The maximum shift of a host atom, outward shift of the neighbours and defect formation energy in this table belong to 12 point defects in crystals that contain tellurium and result from calculations with SevenNet-0+D3(BJ) in SevenNet 0.13.0.

```
crystal	crystal structure	defect	max. shift of a host atom (Å)	mean outward shift of neighbours (Å)	defect formation energy (eV)
Hf2TeSe3	P2_1/m	Hf vacancy (next to 6 Se), cell of 23 atoms	1.52	-0.239	5.592
Ga8TeSe7	P3m1	Ga vacancy (site 7 of 8), cell of 47 atoms	1.19	-0.611	1.905
TeO2	P4_12_12	Te vacancy, cell of 23 atoms	0.84	0.274	1.441
InTe	P-6m2	Te vacancy (site 2 of 2), cell of 31 atoms	0.52	-0.497	1.672
W4Te3S5	Pm	S vacancy (site 1 of 5), cell of 23 atoms	0.22	-0.073	3.748
YSiTe3	–	Y vacancy, sheet, cell of 39 atoms	0.20	-0.106	4.714
Sc2TeSe2	–	Te vacancy, sheet, cell of 34 atoms	0.17	0.169	1.638
Bi2Te3	R-3m	Bi vacancy, cell of 34 atoms	0.15	-0.043	0.765
Ga2In2TeSe3	R3m	Te-on-Se antisite (site 3 of 3), cell of 32 atoms	0.09	0.085	0.386
Bi2Sb2Te3Se3	Pm	Te-on-Se antisite (next to 1 Bi and 2 Sb), cell of 30 atoms	0.09	0.073	0.200
Bi4Sb2Te5Se	P3m1	Sb-on-Bi antisite (site 3 of 4), cell of 36 atoms	0.06	-0.035	0.285
Sb2Te3	–	Te-on-Sb antisite, sheet, cell of 35 atoms	0.06	0.015	0.332
```

Split the table into the 3 crystals that contain antimony and the rest. The mean maximum shift of a host atom is 0.07 Å in the first group and 0.54 Å in the second. Sort the table by maximum shift of a host atom, and the defect formation energy mostly increases along with it. The Te vacancy in TeO2 does not fit this tendency: its maximum shift of a host atom is larger than that of the Y vacancy in YSiTe3 (0.84 Å against 0.20 Å), yet its defect formation energy is lower, 1.441 eV against 4.714 eV. The Te-on-Se antisite in Bi2Sb2Te3Se3 and the Te-on-Sb antisite in Sb2Te3 also break the trend: the Te-on-Se antisite in Bi2Sb2Te3Se3 has the larger maximum shift of a host atom (0.09 Å against 0.06 Å), yet its defect formation energy is lower (0.200 eV against 0.332 eV).

We treat the defects as neutral and take the pure elements as the source and sink for added or removed atoms.